We calculate the effective hole mass and minimum direct gap of 9 crystals with the half-Heusler structure with mBJ, using VASP, and collect the results in the table below. Before these calculations, the crystal structures are relaxed with r2SCAN. We take the mean atomic mass from the formula, so it does not depend on the calculations.

| crystal | mean atomic mass (u) | hole mass (mₑ) | minimum direct gap (eV) |
|---|---|---|---|
| ScPdAs | 75.43 | 0.217 | 1.123 |
| ScPdP | 60.78 | 0.233 | 1.202 |
| ScNiAs | 59.52 | 0.290 | 1.216 |
| ScNiP | 44.87 | 0.305 | 1.282 |
| HfCoBi | 148.80 | 0.361 | 1.471 |
| ZrPtGe | 119.64 | 0.396 | 1.974 |
| TaIrGe | 148.60 | 0.668 | 1.831 |
| TiCoBi | 105.26 | 0.671 | 1.593 |
| TaIrSi | 133.75 | 0.698 | 1.638 |

The effective hole mass and the minimum direct gap follow a common tendency, with a larger effective hole mass generally going with a larger minimum direct gap. TiCoBi departs from this trend: its effective hole mass is larger than that of ZrPtGe (0.671 mₑ against 0.396 mₑ), yet its minimum direct gap is smaller (1.593 eV against 1.974 eV). Averaged over the 4 crystals that contain scandium, the effective hole mass is 0.261 mₑ, compared with 0.559 mₑ for the rest.